**Table of band gap, ionisation energy and layer spacing for sheets that contain hydrogen**

The table covers 7 sheets that contain hydrogen. Their band gap, ionisation energy and layer spacing were not measured but calculated, using r2SCAN+rVV10 as implemented in VASP 6.6.1.

```
crystal,form,band gap (eV),ionisation energy (eV),layer spacing (Å)
SiH,2 layers,2.36,5.29,5.0167
MgH2O2,2 layers,4.02,4.68,4.6048
SnPHO3,2 layers,3.98,6.19,6.0830
CdH2O2,4 layers,2.34,4.48,4.6014
GeH,3 layers,1.41,5.01,4.9698
FeH2O2,3 layers,0.24,1.24,4.4725
NiH2O2,3 layers,1.95,2.83,4.4651
```

In most pairs of crystals, the one with the larger layer spacing also had the higher ionisation energy. Not every pair followed it. FeH2O2 had a larger layer spacing than NiH2O2 (4.4725 Å against 4.4651 Å), but an ionisation energy of 1.24 eV, which was lower than the 2.83 eV of NiH2O2.